Volume per atom, formation energy and density for a set of crystals that contain niobium

Below are the volume per atom, formation energy and density for 9 crystals that contain niobium, calculated with MACE-MPA-0 as implemented in MACE 0.3.16. The mean atomic mass given in the table is derived from the formula alone.

```
crystal	structure	volume per atom (Å³)	formation energy (eV/atom)	mean atomic mass (u)	density (g/cm³)
KCaNbSnO6	F-43m	13.386	-2.415	38.68	4.8
RbKNb2O6	I4mm	14.197	-2.561	40.64	4.8
TiNbAl2	Pmmm	16.440	-0.385	48.68	4.9
Hf2TiNbO8	P-1	12.180	-3.289	52.15	7.1
ScNb	WC type	20.377	0.187	68.93	5.6
Nb4CoP	P4/mcc	15.794	-0.469	76.92	8.1
HfTaNbN3	Cm	11.051	-1.323	82.39	12.4
TiNb2Ru3	P4/mmm	15.521	-0.390	89.48	9.6
ZrNb3	Cmmm	19.347	0.045	92.49	7.9
```

Of all the entries, ScNb shows the highest formation energy (0.187 eV/atom) and Hf2TiNbO8 the lowest (−3.289 eV/atom). As a rough rule in this table, the formation energy is higher for crystals whose volume per atom is larger, although not every pair follows it. The trend breaks for RbKNb2O6 relative to HfTaNbN3, where a larger volume per atom (14.197 Å³ rather than 11.051 Å³) comes with a formation energy that is lower, namely −2.561 eV/atom rather than −1.323 eV/atom. For the 3 crystals that contain oxygen, the mean formation energy is −2.755 eV/atom. The rest of the table averages −0.389 eV/atom.